# Crystals of space group R3m: elastic constant C13 and formation energy

The table lists the elastic constant C13 and formation energy of 8 crystals of space group R3m, calculated with PET-MAD-S 1.6+D3(BJ) in UPET.

| crystal | C13 (GPa) | formation energy (eV/atom) |
|---|---|---|
| Al3Ga2As5 | 33 | −0.5370 |
| AlGa3Sb3As | 28 | −0.2792 |
| Ga5SbAs4 | 29 | −0.3796 |
| Ga3In2As4P | 33 | −0.3962 |
| ScBiTeSe2 | 20 | −1.0269 |
| YSc2GaN4 | 89 | −1.6826 |
| InSbTeSe2 | 21 | −0.4510 |
| ZrSiC2 | 97 | −0.0478 |

The formation energy is highest for ZrSiC2, at −0.0478 eV/atom, and lowest for YSc2GaN4, at −1.6826 eV/atom. In this table, formation energy and elastic constant C13 show no clear relation.